# Crystals of space group Pm that contain germanium: lattice parameter b, density and mean nearest-neighbour distance

What follows is a table of 12 crystals of space group Pm that contain germanium. The lattice parameter b, density and mean nearest-neighbour distance given for each were calculated in the chgnet package with CHGNet 0.3.0.

\begin{tabular}{lrrr}
\hline
crystal & b (Å) & density (g/cm³) & mean nearest-neighbour distance (Å) \\
\hline
Si5GeN8 & 2.962 & 3.51 & 1.75 \\
Si3Ge3N8 & 3.034 & 4.20 & 1.78 \\
Si3GeSnC3 & 3.237 & 4.60 & 1.99 \\
Si2Ge3SnN8 & 3.110 & 4.68 & 1.82 \\
SiGe5N8 & 3.104 & 4.82 & 1.82 \\
Ge2TeS & 3.984 & 4.98 & 2.57 \\
ZrSiGe2O8 & 2.935 & 5.37 & 1.88 \\
WSi2GeO8 & 2.818 & 6.47 & 1.85 \\
Ni3PdSi2Ge2 & 3.515 & 7.35 & 2.37 \\
Ni4SiGe3 & 3.538 & 7.50 & 2.34 \\
Mo2SiGe3 & 3.477 & 7.76 & 2.59 \\
Pd2Pt2Si3Ge & 3.668 & 10.03 & 2.46 \\
\hline
\end{tabular}

The density tends to follow the mean nearest-neighbour distance. Crystals whose mean nearest-neighbour distance is larger mostly show a higher density, though not in every case. One departure from the rule is found in Ge2TeS, whose mean nearest-neighbour distance of 2.57 Å is larger than the 2.34 Å of Ni4SiGe3, while its density of 4.98 g/cm³ is lower than the 7.50 g/cm³ of Ni4SiGe3.

Another departure concerns Si3GeSnC3 and SiGe5N8. Although Si3GeSnC3 has the larger mean nearest-neighbour distance of the two, 1.99 Å as opposed to 1.82 Å, it shows the lower density: 4.60 g/cm³ against 4.82 g/cm³ for SiGe5N8. The density spans a range from 3.51 g/cm³ for Si5GeN8 up to 10.03 g/cm³ for Pd2Pt2Si3Ge.